Computed maximum gap near the Fermi level, outward shift of the neighbours and defect formation energy across point defects in crystals that contain selenium

This table holds calculated maximum gap near the Fermi level, outward shift of the neighbours and defect formation energy for 10 point defects in crystals that contain selenium. The method was r2SCAN, and the program was the unnamed code.

```json
[
  {"crystal": "Zn3Hg3Te2Se3S", "crystal structure": "P31m", "defect": "Hg-on-Zn antisite, cell of 36 atoms", "max. gap near the Fermi level (eV)": 0.311, "mean outward shift of neighbours (Å)": 0.2, "defect formation energy (eV)": 1.0},
  {"crystal": "Zn2Hg3Te4Se", "crystal structure": "R3m", "defect": "Se-on-Hg antisite (site 2 of 3), cell of 30 atoms", "max. gap near the Fermi level (eV)": 0.452, "mean outward shift of neighbours (Å)": 0.0, "defect formation energy (eV)": 1.5},
  {"crystal": "SnPb6Se6S", "crystal structure": "R3m", "defect": "Pb vacancy (site 4 of 6), cell of 41 atoms", "max. gap near the Fermi level (eV)": 0.601, "mean outward shift of neighbours (Å)": 0.1, "defect formation energy (eV)": 1.9},
  {"crystal": "Zn3Hg2Se5", "crystal structure": "Imm2", "defect": "Hg-on-Se antisite (site 2 of 3), cell of 30 atoms", "max. gap near the Fermi level (eV)": 0.757, "mean outward shift of neighbours (Å)": 0.0, "defect formation energy (eV)": 2.4},
  {"crystal": "Zn2CdSe3", "crystal structure": "P6_3mc", "defect": "Zn vacancy (site 2 of 2), cell of 47 atoms", "max. gap near the Fermi level (eV)": 1.399, "mean outward shift of neighbours (Å)": 0.0, "defect formation energy (eV)": 3.7},
  {"crystal": "Ga4In2SeS5", "crystal structure": "–", "defect": "Ga vacancy (site 3 of 4), sheet, cell of 35 atoms", "max. gap near the Fermi level (eV)": 1.467, "mean outward shift of neighbours (Å)": -0.7, "defect formation energy (eV)": 3.1},
  {"crystal": "ZnCd3Se4", "crystal structure": "P-43m", "defect": "Se vacancy, cell of 31 atoms", "max. gap near the Fermi level (eV)": 1.829, "mean outward shift of neighbours (Å)": -0.3, "defect formation energy (eV)": 2.9},
  {"crystal": "Zn2SeS", "crystal structure": "R3m", "defect": "S vacancy, cell of 27 atoms", "max. gap near the Fermi level (eV)": 2.096, "mean outward shift of neighbours (Å)": -0.2, "defect formation energy (eV)": 4.1},
  {"crystal": "Zn4SeS3", "crystal structure": "P-43m", "defect": "Se vacancy, cell of 31 atoms", "max. gap near the Fermi level (eV)": 2.437, "mean outward shift of neighbours (Å)": -0.4, "defect formation energy (eV)": 3.9},
  {"crystal": "ZnAl2Se4", "crystal structure": "I-4", "defect": "Zn vacancy, cell of 34 atoms", "max. gap near the Fermi level (eV)": 2.513, "mean outward shift of neighbours (Å)": -0.1, "defect formation energy (eV)": 3.7}
]
```

A larger outward shift of the neighbours usually goes with a smaller maximum gap near the Fermi level in this table. The trend fails for the Zn vacancy in ZnAl2Se4 against the Ga vacancy in Ga4In2SeS5. Outward shift of the neighbours: -0.1 Å and -0.7 Å. Maximum gap near the Fermi level: 2.513 eV and 1.467 eV. The maximum gap near the Fermi level of the Zn vacancy in ZnAl2Se4 is larger despite the larger outward shift of the neighbours. Top of the range in outward shift of the neighbours: the Hg-on-Zn antisite in Zn3Hg3Te2Se3S, 0.2 Å. Bottom: the Ga vacancy in Ga4In2SeS5, -0.7 Å. Mean outward shift of the neighbours: 0.1 Å for the 3 crystals that contain mercury, -0.2 Å for the others. Neutral defects only. The reference for exchanged atoms is the pure elements.